Using r2SCAN in VASP, we calculated the density of states near the Fermi level, density and volume per atom of 9 crystals that contain nitrogen, and the results are collected in the table below. The mean atomic mass is given by the formula of each crystal, not by the calculations.

```
crystal    structure  mean atomic mass (u)  DOS within 0.2 eV of the Fermi level (states/eV per atom)  density (g/cm³)  volume per atom (Å³)
AlIn2As2N       Imm2                    70                                                       0.05              5.5                  21.2
Ga4SbAs2N       Pmm2                    71                                                       0.10              5.6                  20.8
In4SbPN2          Cm                    80                                                       0.16              6.0                  22.2
V2N        CdI2 type                    39                                                       0.57              6.1                  10.5
Zn2PbN2         P2/m                    73                                                       0.17              8.2                  14.9
Ti4Ta2CN       P-3m1                    72                                                       0.94              8.5                  14.1
TiPtN2          R-3m                    68                                                       0.56             10.7                  10.5
TaW2MoN4        Amm2                    88                                                       0.42             14.0                  10.4
Hf3Ta3C2N         P3                   124                                                       0.57             14.1                  14.6
```

No crystal in the table has a density of states near the Fermi level above that of Ti4Ta2CN, which comes to 0.94 states/eV per atom, and none falls below that of AlIn2As2N, at 0.05 states/eV per atom. As a loose trend, the density is higher in those crystals whose density of states near the Fermi level is higher.

One pair that breaks the pattern is V2N and TaW2MoN4. Although V2N has a higher density of states near the Fermi level (0.57 states/eV per atom, compared with 0.42 states/eV per atom for TaW2MoN4), its density is lower (6.1 g/cm³, compared with 14.0 g/cm³). V2N and TiPtN2 have almost the same density of states near the Fermi level, 0.57 states/eV per atom and 0.56 states/eV per atom, yet their density differs clearly: 6.1 g/cm³ against 10.7 g/cm³.